# Computed volume per atom and elastic constant C11 for crystals that contain silver

The table brings together 11 crystals that contain silver and their volume per atom and elastic constant C11, every figure the result of a calculation with PBEsol, run in SIESTA 5.4.2.

\begin{tabular}{lrrr}
\hline
crystal & structure & volume per atom (Å³) & C11 (GPa) \\
\hline
LiInAg6O4 & R-3m & 17.9 & 76 \\
AgInTe2 & I-42d & 33.2 & 59 \\
Li2AgSb & Heusler & 16.9 & 51 \\
CdAg2Au & Heusler & 17.5 & 116 \\
Mg2CdAg & Heusler & 19.0 & 78 \\
Ag2S & Pn-3m & 25.1 & 57 \\
LiGa2Ag & Heusler & 15.9 & 69 \\
LaAg3 & Fm-3m & 21.7 & 90 \\
LiAg2 & P-3m1 & 16.0 & 137 \\
Ag3SbTe4 & Pm-3m & 25.5 & 152 \\
Cs2YAgI6 & Fm-3m & 41.8 & 40 \\
\hline
\end{tabular}

For elastic constant C11, Ag3SbTe4 sits at the upper end of the table with 152 GPa and Cs2YAgI6 at the lower end with 40 GPa. There is no obvious pattern linking the volume per atom to the elastic constant C11 in this set. Ag2S and Ag3SbTe4 have almost the same volume per atom, 25.1 Å³ and 25.5 Å³, yet their elastic constant C11 differs clearly: 57 GPa against 152 GPa.